## Results for crystals that contain selenium: band gaps

The table lists band gaps for 11 crystals that contain selenium, calculated with HSE06 in VASP. The geometries are those relaxed beforehand with PBEsol. The formula alone fixes the mean atomic mass, so no calculation enters that column.

```
crystal	mean atomic mass (u)	band gap (eV)
HfGeSe (P4/nmm)	110	0.00
MgPbTeSe (P3m1)	110	1.48
Cd5TeSe4 (Imm2)	101	1.31
GeSb2Se4 (I-4m2)	90	0.00
Rb2Pd3Se4 (Fddd)	90	1.88
Cd3HgSeS3 (P3m1)	89	1.34
CsNaSe (P4/nmm)	78	2.25
ZnBeTeSe (R3m)	70	2.52
Mg3Cd3Se5S (P3m1)	70	2.34
K2Se (antifluorite)	52	3.12
Sc2SeO2 (I4/mmm)	40	2.05
```

Across the table, mean atomic masses and band gaps mostly move in opposite directions. Compare MgPbTeSe with GeSb2Se4: the mean atomic mass of MgPbTeSe is higher at 110 u (against 90 u), but its band gap of 1.48 eV is larger than the 0.00 eV of GeSb2Se4. A further exception involves ZnBeTeSe and Sc2SeO2. Of the two, ZnBeTeSe has the higher mean atomic mass (70 u versus 40 u) and yet the larger band gap (2.52 eV versus 2.05 eV). The mean atomic mass hardly separates GeSb2Se4 (90 u) from Cd3HgSeS3 (89 u), yet the band gap does: 0.00 eV for the first, 1.34 eV for the second.